**Single layers: mean nearest-neighbour distance and band gap**

Calculated with PBE+D3 in VASP, the mean nearest-neighbour distance and band gap of 14 single layers are listed here.

\begin{tabular}{lrr}
\hline
crystal & mean nearest-neighbour distance (Å) & band gap (eV) \\
\hline
LaI2 & 3.365 & 0.0 \\
Bi2Te3 & 3.110 & 1.0 \\
BiTeCl & 2.982 & 1.8 \\
GaInTe2 & 2.703 & 1.3 \\
As2Se3 & 2.669 & 0.7 \\
Cl & 2.608 & 0.0 \\
GaInSe2 & 2.579 & 1.5 \\
Ga2TeSe & 2.519 & 1.2 \\
Ga6Te3Se2S & 2.501 & 1.1 \\
GaInS2 & 2.450 & 1.9 \\
AlGaSeS & 2.387 & 1.9 \\
AlGa5Se3S3 & 2.379 & 1.9 \\
CdF2 & 2.286 & 3.8 \\
ZnAl2S4 & 2.259 & 1.6 \\
\hline
\end{tabular}

As a rule, though not in every case, the crystals with a larger band gap have a smaller mean nearest-neighbour distance. An exception is BiTeCl. Its band gap, 1.8 eV, is larger than that of Ga6Te3Se2S, 1.1 eV, but its mean nearest-neighbour distance, 2.982 Å, is larger than the 2.501 Å of Ga6Te3Se2S.